**Results on density and volume per atom for crystals that contain silver**

Listed below are the density and volume per atom of 9 crystals that contain silver. All values are calculated, with PBEsol as the method and VASP as the program.

| crystal | structure | density (g/cm³) | volume per atom (Å³) |
|---|---|---|---|
| Nb8Ag2O21 | C2/m | 6.2 | 11.2 |
| CoAg | P4/mmm | 10.1 | 13.7 |
| Cu2AgPt | R3m | 13.0 | 13.7 |
| GaAg6Sb | Pmm2 | 9.9 | 17.5 |
| Cu4AgAu3Sn4 | Amm2 | 11.1 | 17.8 |
| SrNi2Ag3 | P6/mmm | 8.2 | 17.9 |
| K2TlAgF6 | Fm-3m | 4.7 | 18.0 |
| EuAg2Au3 | P6/mmm | 13.1 | 20.3 |
| K4CuAgP2 | C2/m | 3.1 | 26.4 |

The highest density in the table belongs to EuAg2Au3 (13.1 g/cm³), the lowest to K4CuAgP2 (3.1 g/cm³). The values of density and volume per atom do not appear to be related in any systematic way here. Throughout, the density is computed from the mean atomic mass and the volume per atom: the former, in u, is divided by the latter, in Å³, and the quotient is multiplied by 1.6605 to yield g/cm³. Cu2AgPt and EuAg2Au3 show that a similar density need not imply a similar volume per atom: their densities are 13.0 g/cm³ and 13.1 g/cm³, their volumes per atom 13.7 Å³ and 20.3 Å³.